**Worked example: lattice parameter b, lattice parameter a and minimum optical phonon frequency of crystals of space group Pm that contain carbon**

Below you will find 8 crystals of space group Pm that contain carbon, together with their lattice parameter b, lattice parameter a and minimum optical phonon frequency. These numbers were calculated using tblite and GFN1-xTB.

| crystal | b (Å) | a (Å) | min. optical phonon at Γ (cm⁻¹) |
|---|---|---|---|
| HfTi5C3N3 | 3.028 | 5.254 | 105.56 |
| TaSi5C6 | 3.133 | 5.615 | 101.70 |
| Si5SnC6 | 3.182 | 5.547 | 122.36 |
| HfSi5C6 | 3.227 | 5.608 | 86.22 |
| Si3Ge2PbC2 | 3.690 | 5.234 | 75.47 |
| Si5Sn2C | 3.733 | 5.573 | 13.79 |
| Ge12SnC3 | 3.906 | 6.633 | −66.81 |
| Ge8Sn3C | 4.042 | 7.201 | 30.61 |

The minimum optical phonon frequency and the lattice parameter b tend to move in opposite directions in this table, although not without exception. Compared with HfTi5C3N3, Si5SnC6 has the higher minimum optical phonon frequency (122.36 cm⁻¹ against 105.56 cm⁻¹), yet its lattice parameter b of 3.182 Å is larger than the 3.028 Å of HfTi5C3N3. Of the crystals in the table, Si5SnC6 has the highest minimum optical phonon frequency, at 122.36 cm⁻¹, and Ge12SnC3 has the lowest, at −66.81 cm⁻¹.

In the table of phonon frequencies, a negative value stands for an imaginary frequency. An imaginary frequency tells us that the structure is not stable in this form.